### Calculated values of surface energy and work function for films that contain zirconium

For 12 films that contain zirconium I calculated the surface energy and work function with PBE, running the calculations in GPAW. The results are in the table that follows.

```
crystal        crystal structure    film  surface energy (J/m²)  work function (eV)
ZrTiCrN3(010)               Imm2   8.8 Å                   1.05                3.04
ZrHf3(11-20)               P-6m2   6.4 Å                   1.81                3.13
Zr2CO(10-10)                R-3m   3.8 Å                   2.22                3.24
ZrTi2N3(001)                Immm  13.9 Å                   2.70                3.32
ZrMoSi(110)                 Fmmm   6.6 Å                   2.24                3.79
Zr3Ga2(100)               P4/mbm   3.7 Å                   1.98                3.79
ZrBrCl(100)               P4/nmm   4.6 Å                  −0.14                3.87
ScZr3Si4(100)               Imm2   9.5 Å                   2.17                3.93
ZrPtGe2(100)              Pmn2_1   8.2 Å                   1.15                4.09
ZrTa2C3(001)                Immm   4.8 Å                   3.85                4.28
ZrBeSi(11-20)           P6_3/mmc   5.6 Å                   2.29                4.32
ZrHfSi4(010)                Amm2   3.7 Å                   1.87                4.54
```

- The work function ranges from 3.04 eV for ZrTiCrN3(010) to 4.54 eV for ZrHfSi4(010).
- As far as this table goes, the work function does not follow the surface energy in any recognisable way.
- The mean work function is 4.15 eV for the 4 crystals that contain silicon and 3.60 eV for all other crystals here.